# Volume per atom, minimum optical phonon frequency, maximum zone-centre phonon frequency without LO shift and density of elemental crystals

Calculations with optB88-vdW in VASP were carried out for 6 elemental crystals, and the resulting volume per atom, minimum optical phonon frequency, maximum zone-centre phonon frequency without LO shift and density are collected in the table.

| crystal | structure | volume per atom (Å³) | min. optical phonon at Γ (cm⁻¹) | max. phonon at Γ, no LO shift (cm⁻¹) | density (g/cm³) |
|---|---|---|---|---|---|
| Ga | Cmce | 20.297 | 44.59 | 214 | 5.704 |
| Te | P3_121 | 34.701 | 82.27 | 126 | 6.106 |
| Al | hcp | 16.883 | 110.72 | 266 | 2.654 |
| Ti | hcp | 17.021 | 124.65 | 188 | 4.670 |
| Co | hcp | 10.712 | 151.15 | 251 | 9.136 |
| Ru | hcp | 13.797 | 187.22 | 254 | 12.164 |

Of all entries, Ru has the highest minimum optical phonon frequency, at 187.22 cm⁻¹, while Ga has the lowest minimum optical phonon frequency, at 44.59 cm⁻¹. Volume per atom and minimum optical phonon frequency run roughly against each other: the crystals with a larger volume per atom mostly have a lower minimum optical phonon frequency. Exceptions exist, such as Te compared with Ga. The volume per atom of Te (34.701 Å³) is larger than that of Ga (20.297 Å³), but its minimum optical phonon frequency (82.27 cm⁻¹) is higher than 44.59 cm⁻¹.